Crystals that contain tantalum: calculated minimum direct gaps

Below we give the minimum direct gaps for 6 crystals that contain tantalum, as calculated with HSE06 in the unnamed plane-wave code. All calculations use structures that we first relax with LDA. The mean atomic mass column reflects the composition only and is not a result of the calculations.

```
crystal                    minimum direct gap (eV)  mean atomic mass (u)
ScTaO4 (Pc)                                   4.75                  48.3
LuTaO4 (Pc)                                   5.32                  70.0
TaAlO4 (Pc)                                   4.98                  45.3
NaTaO3 (cubic perovskite)                     4.61                  50.4
K2TaNbO6 (P4/mmm)                             3.42                  44.8
YTaO4 (P2/c)                                  6.16                  55.6
```

The minimum direct gap ranges from 3.42 eV for K2TaNbO6 to 6.16 eV for YTaO4. The mean atomic mass and the minimum direct gap follow a common trend: where the mean atomic mass is higher, the minimum direct gap is usually larger too. Compared with TaAlO4, NaTaO3 has a higher mean atomic mass (50.4 u against 45.3 u), yet a smaller minimum direct gap (4.61 eV against 4.98 eV), contrary to the trend. The minimum direct gap separates TaAlO4 (4.98 eV) from K2TaNbO6 (3.42 eV), even though their mean atomic mass nearly matches (45.3 u and 44.8 u).